Films with (100) faces: electron affinity, ionisation energy and minimum direct gap from calculation

Listed here are 16 films with (100) faces together with their electron affinity, ionisation energy and minimum direct gap, which were obtained from PBEsol+D3(BJ) calculations in GPAW 26.7.0. For every crystal, the structure entering these calculations had first been relaxed with PBE.

| crystal | crystal structure | film | electron affinity (eV) | ionisation energy (eV) | minimum direct gap (eV) |
|---|---|---|---|---|---|
| Rb2SnO2(100) | P2_12_12_1 | 11.8 Å | 0.901 | 2.8 | 1.921 |
| Ga3BiAs2(100) | I-4m2 | 8.5 Å | 3.955 | 4.2 | 0.284 |
| Te5Se(100) | P2 | 11.6 Å | 4.606 | 4.9 | 0.478 |
| BiSbSe3(100) | Pnma | 17.4 Å | 4.301 | 5.2 | 1.038 |
| Ga3As2N(100) | Imm2 | 7.6 Å | 4.082 | 5.3 | 1.170 |
| AlGa2As3(100) | Imm2 | 4.1 Å | 3.556 | 5.3 | 1.882 |
| GaInP2(100) | Pmn2_1 | 8.1 Å | 3.804 | 5.5 | 1.699 |
| Cd3TeSeS(100) | Imm2 | 8.9 Å | 4.339 | 5.5 | 1.165 |
| Al4GaP5(100) | I-4 | 8.7 Å | 4.917 | 5.6 | 0.976 |
| Ag2IBr(100) | P4/nmm | 8.6 Å | 4.365 | 5.7 | 1.378 |
| Zn2CdS3(100) | I-4m2 | 3.9 Å | 3.506 | 6.0 | 2.515 |
| SnO2(100) | Pbcn | 9.6 Å | 6.934 | 8.0 | 1.115 |
| SiGeO4(100) | P-42_1m | 8.7 Å | 5.628 | 8.4 | 2.735 |
| GeO2(100) | rutile | 6.7 Å | 6.298 | 8.4 | 2.148 |
| SiO2(100) | – | 8 Å, O at the surface | 4.080 | 8.6 | 4.566 |
| MgZnF4(100) | P-42_1m | 9.5 Å | 4.447 | 8.9 | 4.467 |

At the upper end of the range of minimum direct gap lies SiO2(100) with 4.566 eV, and at the lower end Ga3BiAs2(100) with 0.284 eV. In most cases, a higher ionisation energy goes together with a larger minimum direct gap.

Compared with Rb2SnO2(100), Al4GaP5(100) has a higher ionisation energy (5.6 eV vs. 2.8 eV) and still a smaller minimum direct gap (0.976 eV vs. 1.921 eV), contrary to the trend. Splitting the table into the 3 crystals that contain selenium and the rest gives mean values of minimum direct gap of 0.894 eV and 2.066 eV, respectively.